Computed density of states near the Fermi level and defect formation energy of germanium vacancies in crystals that contain tin

Below are density of states near the Fermi level and defect formation energy for 14 germanium vacancies in crystals that contain tin. Every value comes from PBE calculations done in the unnamed plane-wave code.

| crystal | crystal structure | defect | DOS within 0.4 eV of the Fermi level (states/eV per atom) | defect formation energy (eV) |
|---|---|---|---|---|
| Si4Ge3Sn | P3m1 | Ge vacancy (site 2 of 3), cell of 31 atoms | 0.15 | 2.30 |
| Si2GeSnC2 | P3m1 | Ge vacancy (site 2 of 2), cell of 47 atoms | 0.09 | -1.07 |
| SiGe2Sn | Pm | Ge vacancy (site 1 of 6), cell of 23 atoms | 0.20 | 1.14 |
| Ge5Sn3 | Amm2 | Ge vacancy (site 3 of 4), cell of 31 atoms | 0.28 | 1.54 |
| SiGe4Sn3 | P3m1 | Ge vacancy (site 3 of 4), cell of 31 atoms | 0.22 | 1.39 |
| SiGe5Sn6 | Cm | Ge vacancy (site 4 of 5), cell of 23 atoms | 0.25 | 2.19 |
| GeSn2C | R3m | Ge vacancy, cell of 27 atoms | 0.21 | -0.47 |
| La4InGe4Sn | P4/m | Ge vacancy, cell of 29 atoms | 0.52 | 1.40 |
| Si4GeSn3 | P2 | Ge vacancy, cell of 31 atoms | 0.23 | 1.57 |
| Ge7Sn | Amm2 | Ge vacancy (site 5 of 5), cell of 31 atoms | 0.21 | 2.43 |
| Si5Ge3SnC3 | Cm | Ge vacancy (site 2 of 3), cell of 23 atoms | 0.22 | 0.19 |
| GeSn3 | P-4m2 | Ge vacancy, −1.6% biaxial strain in the (001) plane, cell of 31 atoms | 0.31 | 1.29 |
| GeSn | Pmma | Ge vacancy, cell of 31 atoms | 0.31 | 1.44 |
| Si2Ge5Sn | P3m1 | Ge vacancy (site 4 of 5), cell of 31 atoms | 0.21 | 2.06 |

For this set, density of states near the Fermi level shows no obvious dependence on defect formation energy. The 8 crystals that contain silicon have a mean density of states near the Fermi level of 0.20 states/eV per atom, against 0.31 states/eV per atom for the rest.